Calculated values of density, density of states near the Fermi level and volume per atom are tabulated for 17 crystals of four elements. The method is LDA and the program GPAW 26.7.0. The mean atomic mass is fixed by the formula and is not an output of the calculations.

```
crystal              density (g/cm³)  DOS within 0.2 eV of the Fermi level (states/eV per atom)  mean atomic mass (u)  volume per atom (Å³)
GaGeSbS4 (I-4m2)                 4.7                                                      0.212                  56.1                  19.8
La2GaCdAg4 (R-3m)                8.8                                                      0.541                 111.4                  21.1
La2AlGaAg4 (R-3m)                8.1                                                      0.411                 100.8                  20.6
Al3NiPtIr (P4mm)                11.3                                                      0.307                  87.8                  12.9
SrNiSnH (P4/nmm)                 6.1                                                      0.348                  66.5                  18.1
Ba2HfNbO6 (P4/mmm)               7.8                                                      0.242                  64.2                  13.6
NbW2CN2 (P-6m2)                 13.8                                                      0.282                  83.4                  10.1
PdPt3Si3Ge (Pm)                 11.8                                                      0.234                 106.1                  14.9
CaNbSO2 (P4/mmm)                 4.4                                                      0.269                  39.4                  15.0
WMoSi2Ge2 (Amm2)                 9.6                                                      0.138                  80.2                  13.8
Al3NiIrRu (P3m1)                 9.6                                                      0.438                  72.2                  12.5
KNb2BiO6 (I-42m)                 7.1                                                      0.317                  53.0                  12.4
Ti3Nb3SiGe2 (P-62m)              7.1                                                      0.764                  66.2                  15.5
Hf2NbMoN4 (P3m1)                11.7                                                      0.433                  75.2                  10.7
RuMoSi3Ge (P4mm)                 7.4                                                      0.465                  59.0                  13.3
InCoCuAu (F-43m)                12.8                                                      0.684                 108.6                  14.1
Si2GeSnC2 (P3m1)                 5.0                                                      0.139                  45.3                  15.0
```

The density ranges from 4.4 g/cm³ for CaNbSO2 to 13.8 g/cm³ for NbW2CN2. The mean atomic mass and the density tend to rise together. La2GaCdAg4 and NbW2CN2 go against this: La2GaCdAg4 has the higher mean atomic mass (111.4 u against 83.4 u), yet its density is lower (8.8 g/cm³ against 13.8 g/cm³). La2GaCdAg4 has heavier atoms than NbW2CN2, yet it is less dense. The reason is the volume per atom, which is 21.1 Å³ for La2GaCdAg4 and only 10.1 Å³ for NbW2CN2. La2AlGaAg4 and Hf2NbMoN4 are a further exception. La2AlGaAg4 has the higher mean atomic mass (100.8 u against 75.2 u), yet its density of 8.1 g/cm³ is lower than that of Hf2NbMoN4, which is 11.7 g/cm³. The volume per atom of La2AlGaAg4 is 20.6 Å³, compared with 10.7 Å³ for Hf2NbMoN4. This larger volume outweighs its heavier atoms, so La2AlGaAg4 is the less dense.